### Table of densities of states near the Fermi level for crystals of space group P3m1

For 8 crystals of space group P3m1 I calculated the densities of states near the Fermi level with vdW-DF-cx in SIESTA. The results are in the table that follows. Structural relaxation was done separately, with rev-vdW-DF2, before the calculations reported here. Unlike the calculated columns, the mean atomic mass needs nothing beyond the formula.

<table>
<tr><th>crystal</th><th>mean atomic mass (u)</th><th>DOS within 0.2 eV of the Fermi level (states/eV per atom)</th></tr>
<tr><td>Ti2SeS3</td><td>45.15</td><td>0.20</td></tr>
<tr><td>W2SeS3</td><td>90.47</td><td>0.32</td></tr>
<tr><td>VMoTe2Se2</td><td>93.34</td><td>0.26</td></tr>
<tr><td>MoSnTe4</td><td>120.84</td><td>0.64</td></tr>
<tr><td>ZrSi4Ge2C3</td><td>38.49</td><td>0.28</td></tr>
<tr><td>ReSnTe4</td><td>135.89</td><td>0.87</td></tr>
<tr><td>TiMoTe2Se2</td><td>92.83</td><td>0.36</td></tr>
<tr><td>TiMoTe3Se</td><td>100.93</td><td>0.34</td></tr>
</table>

- ReSnTe4 has the highest density of states near the Fermi level in the table, at 0.87 states/eV per atom, and Ti2SeS3 the lowest density of states near the Fermi level, at 0.20 states/eV per atom.
- The data show a positive link between mean atomic mass and density of states near the Fermi level, although some crystals may not follow it.
- I find that VMoTe2Se2 and W2SeS3 break the tendency. VMoTe2Se2 has the higher mean atomic mass (93.34 u to 90.47 u), while its density of states near the Fermi level, 0.26 states/eV per atom, is lower than that of W2SeS3, 0.32 states/eV per atom.
- I split the table into the 5 crystals that contain selenium and the remainder. The mean density of states near the Fermi level is 0.30 states/eV per atom in the first group and 0.60 states/eV per atom in the second.